**Calculated volume per atom and maximum zone-centre phonon frequency without LO shift of crystals of space group Cmmm**

The following table gives the calculated volume per atom and maximum zone-centre phonon frequency without LO shift for each of 13 crystals of space group Cmmm. All values were obtained with PET-OMat-S in UPET.

| crystal | volume per atom (Å³) | max. phonon at Γ, no LO shift (cm⁻¹) |
|---|---|---|
| HfVSe4 | 23.820 | 266.96 |
| TaCrSe4 | 22.646 | 263.89 |
| MgW | 17.110 | 286.90 |
| TaNb3P4 | 16.422 | 384.06 |
| AgRe | 16.208 | 176.48 |
| Mn3Co2PtGe6 | 15.250 | 338.06 |
| CuPd3 | 14.537 | 240.72 |
| SrCu2O3 | 13.662 | 577.22 |
| Co3RuSi8 | 13.573 | 346.60 |
| Fe7Pd | 12.205 | 291.01 |
| Mn2InB2 | 10.572 | 881.96 |
| MnGeO4 | 9.719 | 757.48 |
| Si3GeO8 | 8.451 | 872.73 |

The maximum zone-centre phonon frequency without LO shift is highest for Mn2InB2, which reaches 881.96 cm⁻¹, and lowest for AgRe, which has 176.48 cm⁻¹. A larger volume per atom is generally accompanied by a lower maximum zone-centre phonon frequency without LO shift in this table. One exception is HfVSe4. Its volume per atom of 23.820 Å³ exceeds the 16.208 Å³ of AgRe, while its maximum zone-centre phonon frequency without LO shift, at 266.96 cm⁻¹, is higher than that of AgRe, at 176.48 cm⁻¹. For the 3 crystals that contain oxygen, the mean maximum zone-centre phonon frequency without LO shift amounts to 735.81 cm⁻¹, compared with 347.66 cm⁻¹ for the remainder of the table.